**Calculated values of mean nearest-neighbour distance and formation energy for crystals that contain nickel**

Calculations with r2SCAN+rVV10 in the unnamed plane-wave code were made for 11 crystals that contain nickel, and the mean nearest-neighbour distance and formation energy obtained from them are listed below. Whether every one of these crystals could be made was not settled by such calculations. Some were known only on paper.

| crystal | structure | mean nearest-neighbour distance (Å) | formation energy (eV/atom) |
|---|---|---|---|
| InNi4Ge3 | Im-3m | 2.574 | 0.012 |
| In2NiCu7Ag2 | Pmm2 | 2.598 | 0.076 |
| NiSe2 | Pa-3 | 2.446 | −0.282 |
| In3Ni2Au | Cmmm | 2.649 | −0.222 |
| NiIrGe | P4/nmm | 2.387 | −0.147 |
| La2Ni2Sn | P4/mbm | 2.772 | −0.519 |
| SrNiS3 | P6_3/mmc | 2.453 | −1.106 |
| TiAlNiCu | F-43m | 2.552 | −0.505 |
| GaNi4Sn2Sb | I4/mmm | 2.487 | 0.137 |
| NiCu7 | Fm-3m | 2.506 | 0.006 |
| Ti2NiW | P4/mmm | 2.656 | −0.187 |

No clear relation between the mean nearest-neighbour distance and the formation energy appeared in this table.